For 9 crystals of three elements, the net spin moments per atom given below were obtained from optB88-vdW+U calculations performed in VASP. Geometries were taken from a prior relaxation with PBEsol. The column for mean atomic mass is derived from the formula and does not depend on the calculations.

```
crystal  structure  mean atomic mass (u)  net moment per atom (μB)
Gd2SbO2     I4/mmm                  93.7                      2.80
Gd2BiO2     I4/mmm                 111.1                      2.80
Rb2MnF6      Fm-3m                  37.8                      0.33
Pr2SeO2      P-3m1                  78.6                      0.80
V3WO8         Cmmm                  38.7                      0.42
Cd5CuO6       P31m                  60.1                      0.08
CuCrO2        C2/m                  36.9                      0.00
GdScO3        Pnma                  50.0                      1.40
NbV3O8        Cmmm                  31.1                      0.33
```

- For the 3 crystals that contain gadolinium, the net spin moment per atom averages 2.33 μB. The other crystals average 0.33 μB.
- Crystals with a larger net spin moment per atom tend to have a higher mean atomic mass.
- Comparing V3WO8 with Cd5CuO6 gives a counterexample. The net spin moment per atom of V3WO8 (0.42 μB) exceeds that of Cd5CuO6 (0.08 μB), while the mean atomic mass of V3WO8 (38.7 u) is lower than that of Cd5CuO6 (60.1 u).